**Computed elastic constant C13 and shear modulus across crystals of space group P-3m1**

This section collects elastic constant C13 and shear modulus for 12 crystals of space group P-3m1. The values are results of PBE calculations carried out with VASP.

```
crystal	C13 (GPa)	shear modulus (GPa)
NbAl2Ru3	151.5	108.2
AlIn2N3	83.5	105.0
BaSr2TiSn2O9	87.7	89.8
CeCuGeH	50.8	61.4
SiGe	25.0	53.9
Al3Ni2Rh	96.5	50.3
Si2Sn	28.7	41.0
BaMg2As2	24.1	33.0
MgHg2N2	74.2	32.1
Hf2P2S	47.1	28.0
Ca2NCl	12.8	27.7
Rb2LiFeF6	6.1	6.1
```

The elastic constant C13 ranges from 6.1 GPa for Rb2LiFeF6 to 151.5 GPa for NbAl2Ru3. There is a general tendency for the shear modulus to be higher in crystals whose elastic constant C13 is higher. Against this trend, MgHg2N2 has a higher elastic constant C13 than SiGe (74.2 GPa versus 25.0 GPa), and still the shear modulus of MgHg2N2 is lower: 32.1 GPa against 53.9 GPa. The mean elastic constant C13 is 39.6 GPa for the crystals outside the group of 3 that contain aluminium, and 110.5 GPa within that group.